Calculated band gap, ionisation energy and electron affinity are given below for 8 films with (11-20) faces. All values were obtained with vdW-DF-cx using VASP. The crystal structures were relaxed beforehand with r2SCAN.

```
crystal           crystal structure    film  band gap (eV)  ionisation energy (eV)  electron affinity (eV)
SrBi2O6(11-20)                P-31m  11.1 Å           0.91                     7.0                    6.09
Cd2SeS(11-20)                  P3m1   8.4 Å           1.66                     6.0                    4.38
ZnHgTeSe(11-20)                P3m1   6.5 Å           1.30                     5.6                    4.29
InP(11-20)                 wurtzite  10.4 Å           1.23                     5.4                    4.14
Al3Ga2Sb5(11-20)                R3m   8.7 Å           0.70                     4.8                    4.13
InBiTe2(11-20)                 R-3m   9.0 Å           0.26                     4.3                    4.01
LiBC(11-20)                P6_3/mmc   4.1 Å           0.30                     4.0                    3.69
AlBSbN(11-20)                  P3m1   3.4 Å           1.69                     4.9                    3.26
```

The ionisation energy and the electron affinity tend to go up and down together across the table. Compare InBiTe2(11-20) and AlBSbN(11-20): the electron affinity is larger for InBiTe2(11-20) (4.01 eV as opposed to 3.26 eV), yet the ionisation energy of InBiTe2(11-20) is lower, at 4.3 eV against 4.9 eV. The largest electron affinity here belongs to SrBi2O6(11-20) (6.09 eV), and the smallest to AlBSbN(11-20) (3.26 eV).